Calculations with r2SCAN in VASP 6.6.1 supplied the band gap on the k-point mesh and net spin moment per atom shown here for 15 crystals that contain manganese. Relaxation of the structures had been done with PBE+U ahead of these runs. A gap below 0.1 eV counts as zero.

```
crystal,structure,gap on the k-point mesh (eV),net moment per atom (μB)
Cs2CaMnF6,P4/mmm,4.3,0.00
RbMnGaF6,Imma,2.6,0.00
Ta2Mn2Cd2O9,P-3c1,2.1,0.00
VMnO3F2,P2_1/m,1.2,0.57
KMgMnF6,Imma,1.2,0.00
Na2MnO2,C2/c,0.8,0.00
Na2Mn2B2O7,Cc,0.7,0.61
MnPO4,Pnma,0.6,0.67
NaMn4AgO8,Pc,0.5,1.00
Na4Mn7CoO16,P2/m,0.5,0.93
MnFe2F9,C2/m,0.4,1.17
NaLiMn4O8,Pmmn,0.3,1.00
CaScMn2O6,Pmn2_1,0.0,0.70
MnCrFe2O6,P2_1/m,0.0,0.10
SrMn3Ni4O12,Im-3,0.0,0.75
```

As a rule, though not always, the entries with a larger band gap on the k-point mesh show a smaller net spin moment per atom. Consider NaMn4AgO8 and MnCrFe2O6. Although the band gap on the k-point mesh of NaMn4AgO8 is larger (0.5 eV against 0.0 eV), its net spin moment per atom is larger: 1.00 μB against 0.10 μB.